Computed heat capacity at 300 K, elastic constant C33 and basal-plane lattice thermal conductivity at 300 K, crystals of two elements

The table gives heat capacity at 300 K, elastic constant C33 and basal-plane lattice thermal conductivity at 300 K for 6 crystals of two elements, calculated with PBEsol in VASP 6.6.1.

| crystal | isobaric heat capacity at 300 K (J/(K·mol of atoms)) | C33 (GPa) | basal-plane lattice thermal conductivity at 300 K (W/(m K)) |
|---|---|---|---|
| Si3Ge (P-4m2) | 20.8 | 145.91 | 73 |
| SiGe2 (I4_1/amd) | 22.2 | 130.27 | 59 |
| Al4C3 (R-3m) | 16.7 | 371.18 | 26 |
| Al2S3 (R-3c) | 21.6 | 185.45 | 10 |
| Al2Se3 (R-3c) | 23.2 | 144.80 | 5 |
| GeSe2 (I-42d) | 23.6 | 35.36 | 2 |

The heat capacity at 300 K ranges from 16.7 J/(K·mol of atoms) for Al4C3 to 23.6 J/(K·mol of atoms) for GeSe2. As a rule, though with exceptions, a crystal with a higher heat capacity at 300 K here has a lower elastic constant C33. One exception: Al2S3 has a higher heat capacity at 300 K than Si3Ge, 21.6 J/(K·mol of atoms) against 20.8 J/(K·mol of atoms), but a higher elastic constant C33, 185.45 GPa against 145.91 GPa.